C-axis Drude plasma energy and maximum zone-centre phonon frequency without LO shift of crystals that contain tantalum

For 13 crystals that contain tantalum, the table reports c-axis Drude plasma energy and maximum zone-centre phonon frequency without LO shift as obtained from calculations with r2SCAN. These calculations were carried out in the unnamed code.

```
crystal   structure  c-axis Drude plasma energy (eV)  max. phonon at Γ, no LO shift (cm⁻¹)
TaCuW2         P4mm                             3.69                                   209
Ta2NbN3         P-6                             3.18                                   682
Ta3MoC2        P3m1                             4.63                                   658
TaNbRu2      P4/mmm                             5.24                                   209
TaNbGe         P3m1                             4.29                                   279
Ta2AlRu      I4/mmm                             5.71                                   348
TiTa2Al      P4/mmm                             5.18                                   299
TiTaMoP3       P3m1                             2.26                                   401
TiTaAlRu       P4mm                             2.80                                   293
TaRhW2       P4/mmm                             5.45                                   220
Hf2TaC3       P-3m1                             5.04                                   662
TaSiC2          R3m                             3.73                                   730
TaAl2W       P4/mmm                             6.26                                   332
```

A similar c-axis Drude plasma energy does not imply a similar maximum zone-centre phonon frequency without LO shift. TaCuW2 and TaSiC2 have c-axis Drude plasma energies of 3.69 eV and 3.73 eV but maximum zone-centre phonon frequencies without LO shift of 209 cm⁻¹ and 730 cm⁻¹. The maximum zone-centre phonon frequency without LO shift varies without a clear dependence on the c-axis Drude plasma energy. Crystals that contain carbon number 3 in this table. Their mean maximum zone-centre phonon frequency without LO shift is 683 cm⁻¹, compared with 327 cm⁻¹ for the others.